## Data on effective electron mass and band gap for crystals that contain sulfur

Using SIESTA at the LDA level, we calculated the effective electron mass and band gap of 14 crystals that contain sulfur. The table summarizes the results. Before the calculations, each crystal structure was relaxed with r2SCAN. The mean atomic mass requires no calculation, as the formula determines it.

```
crystal      structure  mean atomic mass (u)  electron mass (mₑ)  band gap (eV)
MgCd4Te4S           Cm                   102               0.080          0.761
GaBiTeS2          Imm2                    94               0.839          0.864
ZnSn2Pb3S6        P4mm                    93               0.306          0.308
Mg2ZnHgTe3S       Pmm2                    91               0.100          0.584
Cd2SeS            P3m1                    84               0.069          0.550
HfS2            Pca2_1                    81               0.793          0.985
GaInTeS2          Imm2                    75               0.225          1.691
Zn2HgS3           P3m1                    71               0.094          0.390
TaCu3SeS3          R3m                    68               1.127          1.807
Mg5Hg3SeS7        P3m1                    64               0.137          0.685
Cu2S          P4_32_12                    53               0.260          0.718
K3SbS4           I-43m                    46               0.449          2.066
Li3SbS4          I-43m                    34               0.965          1.694
Mg2PbS3O12      P6_3/m                    30               1.642          4.149
```

In most cases, the band gap is larger where the effective electron mass is larger. The trend does not hold for ZnSn2Pb3S6 and MgCd4Te4S. Although the effective electron mass of ZnSn2Pb3S6 is larger (0.306 mₑ versus 0.080 mₑ), its band gap, 0.308 eV, is smaller than that of MgCd4Te4S, 0.761 eV. With 4.149 eV, Mg2PbS3O12 shows the largest band gap. ZnSn2Pb3S6 shows the smallest, with 0.308 eV.